For this comparison I took 8 crystals of space group Imm2 and calculated their volume per atom and minimum direct gap with LDA, using SIESTA 5.4.2. No calculation lies behind the mean atomic mass. The formula fixes it.

```
crystal     volume per atom (Å³)  mean atomic mass (u)  minimum direct gap (eV)
Zn2PbTe2Se                31.033                112.02                    1.161
SiGe5                     22.157                 65.21                    0.448
Al4GaN5                   10.407                 24.77                    3.147
WMo3S8                    16.892                 60.68                    1.515
MgCdHg3S5                 24.037                 89.88                    0.475
MgCdHg3Te5                33.324                137.65                    0.174
Cd4HgTe5                  32.639                128.82                    0.434
Si3Ge2                    20.855                 45.90                    0.325
```

Of all the crystals in the table, MgCdHg3Te5 has the largest volume per atom, 33.324 Å³. The smallest volume per atom, 10.407 Å³, belongs to Al4GaN5. Crystals with a larger volume per atom mostly turn out to have a higher mean atomic mass as well. Si3Ge2 and WMo3S8 break the pattern. With 20.855 Å³, Si3Ge2 has the larger volume per atom (against 16.892 Å³ for WMo3S8), while its mean atomic mass of 45.90 u is lower than the 60.68 u of WMo3S8. The 3 crystals that contain tellurium average 32.332 Å³ in volume per atom. The remaining ones average 18.870 Å³.

Volumes calculated with LDA tend to be slightly smaller than measured, so the densities are slightly too high.